### Crystals with the rock-salt structure: heat capacity at 300 K, lattice parameter a and melting point

This table holds calculated heat capacity at 300 K, lattice parameter a and melting point for 8 crystals with the rock-salt structure. The method is PBEsol, the program Quantum ESPRESSO. Melting was simulated with a machine-learned potential, and the result corrected to PBEsol.

```json
[
  {"crystal": "PbSe", "isobaric heat capacity at 300 K (J/(K·mol of atoms))": 25.38, "a (Å)": 6.0976, "melting point (K)": 1273.67},
  {"crystal": "BaS", "isobaric heat capacity at 300 K (J/(K·mol of atoms))": 24.42, "a (Å)": 6.3414, "melting point (K)": 2218.76},
  {"crystal": "CaS", "isobaric heat capacity at 300 K (J/(K·mol of atoms))": 23.39, "a (Å)": 5.6317, "melting point (K)": 2488.76},
  {"crystal": "PbS", "isobaric heat capacity at 300 K (J/(K·mol of atoms))": 25.23, "a (Å)": 5.9033, "melting point (K)": 1327.76},
  {"crystal": "SnTe", "isobaric heat capacity at 300 K (J/(K·mol of atoms))": 25.42, "a (Å)": 6.2818, "melting point (K)": 966.01},
  {"crystal": "BaSe", "isobaric heat capacity at 300 K (J/(K·mol of atoms))": 24.92, "a (Å)": 6.5581, "melting point (K)": 2087.55},
  {"crystal": "PbTe", "isobaric heat capacity at 300 K (J/(K·mol of atoms))": 25.55, "a (Å)": 6.4361, "melting point (K)": 1153.77},
  {"crystal": "SrSe", "isobaric heat capacity at 300 K (J/(K·mol of atoms))": 24.71, "a (Å)": 6.1954, "melting point (K)": 2344.43}
]
```

The heat capacity at 300 K is highest for PbTe and lowest for CaS, at 25.55 J/(K·mol of atoms) and 23.39 J/(K·mol of atoms). Melting point and heat capacity at 300 K tend to move in opposite directions, a higher melting point mostly paired with a lower heat capacity at 300 K. Against this tendency, PbTe has a higher melting point than SnTe (1153.77 K against 966.01 K) and yet a higher heat capacity at 300 K (25.55 J/(K·mol of atoms) against 25.42 J/(K·mol of atoms)). In the series PbS 25.23 J/(K·mol of atoms), PbSe 25.38 J/(K·mol of atoms), PbTe 25.55 J/(K·mol of atoms), one element moves down its group and the heat capacity at 300 K rises at each step.